Using r2SCAN in the unnamed code, we computed the volume per atom, elastic constant C13 and shear modulus of 12 crystals that contain nitrogen. The table summarizes these results.

```
crystal            volume per atom (Å³)  C13 (GPa)  shear modulus (GPa)
HfTi2TaN4 (I-4m2)                  10.4      129.1                  180
YAl2N3 (P-3m1)                     10.3       86.0                  127
ZnGeN2 (R3m)                       11.5       83.2                   84
Sc2AlN3 (P4/mmm)                   10.5      131.3                  175
Mo2N (P-31m)                       12.2      283.8                  126
LaMgBN (P4/nmm)                    15.8       38.0                   57
YSc2N3 (I4/mmm)                    12.6       97.8                  147
Hf3Sn3N8 (P-6)                     16.8       94.1                   24
SnN3 (R-3m)                        10.9       50.4                   55
ZrTi2TaN4 (P4mm)                   10.5      132.5                  167
Y2ScGaN4 (R-3m)                    12.5       92.9                   84
GeSn5N8 (I-4)                      14.3       82.2                   52
```

Mo2N has the highest elastic constant C13 in the table, at 283.8 GPa. LaMgBN has the lowest, at 38.0 GPa. A higher shear modulus usually goes with a higher elastic constant C13 in this set.

The trend does not hold for HfTi2TaN4 and Mo2N. HfTi2TaN4 has a shear modulus of 180 GPa, which is higher than the 126 GPa of Mo2N. Its elastic constant C13 of 129.1 GPa is still lower than the 283.8 GPa of Mo2N. A similar shear modulus does not imply a similar elastic constant C13 here. YAl2N3 and Mo2N have shear moduli of 127 GPa and 126 GPa but elastic constants C13 of 86.0 GPa and 283.8 GPa.

Calculations of this kind do not establish that each crystal can be made. Some of these crystals exist only on paper.